The table lists the substitution energy and distance to the site's neighbours of 20 iron-doped crystals, all calculated with PET-OMat-S in UPET 0.3.1.

| crystal | crystal structure | defect | substitution energy (eV) | mean distance to neighbours (Å) |
|---|---|---|---|---|
| Al2InAsN2 | I-4m2 | Fe-doped, cell of 30 atoms | 0.4 | 2.081 |
| Ti3Ir | Pm-3n | Fe-doped, cell of 32 atoms | 2.1 | 2.769 |
| Cr | bcc | Fe-doped, cell of 32 atoms | 0.5 | 2.482 |
| Mg2SiGeN4 | P2_1 | Fe-doped, cell of 32 atoms | 4.7 | 1.919 |
| MnB2 | P6/mmm | Fe-doped, cell of 24 atoms | 0.7 | 2.252 |
| W | bcc | Fe-doped, cell of 32 atoms | 1.1 | 2.737 |
| NiSi | P2_13 | Fe-doped, cell of 32 atoms | -0.6 | 2.374 |
| Cu3Sn | P6_3/mmc | Fe-doped, cell of 24 atoms | 1.0 | 2.645 |
| Rh | fcc | Fe-doped, cell of 27 atoms | -0.1 | 2.670 |
| Cr2WP3 | P-6m2 | Fe-doped, cell of 24 atoms | 0.5 | 2.325 |
| TiVCN | R3m | Fe-doped, cell of 28 atoms | 3.6 | 2.149 |
| Zn2NiPd | Pmmm | Fe-doped, cell of 32 atoms | 1.7 | 2.675 |
| TaS2 | – | Fe-doped, sheet, cell of 36 atoms | 1.8 | 2.335 |
| CoNiSi4 | P4/mmm | Fe-doped, cell of 24 atoms | 0.4 | 2.303 |
| GeSnSe4 | I-4 | Fe-doped, cell of 30 atoms | 1.2 | 2.357 |
| Rh3Si2 | P-3m1 | Fe-doped, cell of 30 atoms | 1.2 | 2.642 |
| V3Pt | Pm-3n | Fe-doped, cell of 32 atoms | 0.9 | 2.612 |
| Ta2Ni | I4/mcm | Fe-doped, cell of 24 atoms | 0.3 | 2.584 |
| Pt2Si | I4/mmm | Fe-doped, cell of 24 atoms | 0.7 | 2.652 |
| Mo | bcc | Fe-doped, cell of 32 atoms | 0.7 | 2.722 |

Fe-doped Mg2SiGeN4 shows the highest substitution energy in the table (4.7 eV), Fe-doped NiSi the lowest (-0.6 eV). The distance to the site's neighbours and the substitution energy show no evident connection here. For the 3 crystals that contain nitrogen, the mean substitution energy comes to 2.9 eV. The remaining crystals average 0.8 eV.